## Formation energies of crystals of space group Cm

Calculations with LDA, run in VASP 6.6.1, provide the formation energies of the 8 crystals of space group Cm in the table below. The calculations do not produce the mean atomic mass. It follows from the formula.

```
crystal	formation energy (eV/atom)	mean atomic mass (u)
PdPt7Si4Ge4	-0.617	117
Pt2SiGe	-0.613	123
Pd2SiGe	-0.565	78
Ni2SiGe	-0.489	55
Zn2CdHg2Te5	-0.274	128
SiGe18Sn	0.024	73
Si6Ge5C5	0.462	37
Ge3C2	0.599	48
```

The formation energy ranges from -0.617 eV/atom for PdPt7Si4Ge4 to 0.599 eV/atom for Ge3C2. As a rule, the formation energy is lower where the mean atomic mass is higher. Zn2CdHg2Te5 runs against this tendency: its mean atomic mass is higher than that of PdPt7Si4Ge4 (128 u against 117 u), yet its formation energy is higher (-0.274 eV/atom against -0.617 eV/atom). The series Ni2SiGe -0.489 eV/atom, Pd2SiGe -0.565 eV/atom, Pt2SiGe -0.613 eV/atom replaces one element by heavier members of its group, and the formation energy falls at every step.